Crystals that contain nickel: formation energy, maximum zone-centre phonon frequency without LO shift, density and mean nearest-neighbour distance

All values in the table are calculated results: the formation energy, maximum zone-centre phonon frequency without LO shift, density and mean nearest-neighbour distance of 13 crystals that contain nickel, obtained with r2SCAN in GPAW 26.7.0.

| crystal | structure | formation energy (eV/atom) | max. phonon at Γ, no LO shift (cm⁻¹) | density (g/cm³) | mean nearest-neighbour distance (Å) |
|---|---|---|---|---|---|
| NiP2 | C2/c | -0.4119 | 470 | 4.530 | 2.196 |
| CoNiSi4 | P4/mmm | -0.4169 | 436 | 4.995 | 2.307 |
| LuNi2Si2 | I4/mmm | -0.8432 | 430 | 8.093 | 2.419 |
| NiSi | Pmmn | -0.4035 | 424 | 6.330 | 2.337 |
| ScNi2 | cubic Laves | -0.5024 | 334 | 6.699 | 2.563 |
| NiSi2 | fluorite | -0.3395 | 333 | 4.856 | 2.337 |
| AlNi | CsCl type | -0.6735 | 311 | 6.042 | 2.482 |
| HfNiSi | half-Heusler | -0.8530 | 308 | 9.229 | 2.493 |
| TiNiGe | half-Heusler | -0.7563 | 290 | 6.709 | 2.433 |
| ZnNi | P4/mmm | -0.2406 | 260 | 8.884 | 2.486 |
| HfNiGe | half-Heusler | -0.8102 | 248 | 10.435 | 2.520 |
| NiMo | P4/mmm | 0.0469 | 242 | 9.922 | 2.621 |
| NiW2 | fluorite | 0.8306 | 177 | 14.972 | 2.486 |

Most of the time, the crystals whose maximum zone-centre phonon frequency without LO shift is higher are the ones whose density is lower. This does not hold for LuNi2Si2 and AlNi, though: the maximum zone-centre phonon frequency without LO shift of LuNi2Si2 is higher (430 cm⁻¹ compared with 311 cm⁻¹), yet its density is higher than that of AlNi (8.093 g/cm³ compared with 6.042 g/cm³). For the 5 crystals in the table that contain silicon, the mean maximum zone-centre phonon frequency without LO shift comes to 386 cm⁻¹. For all the others it is 292 cm⁻¹.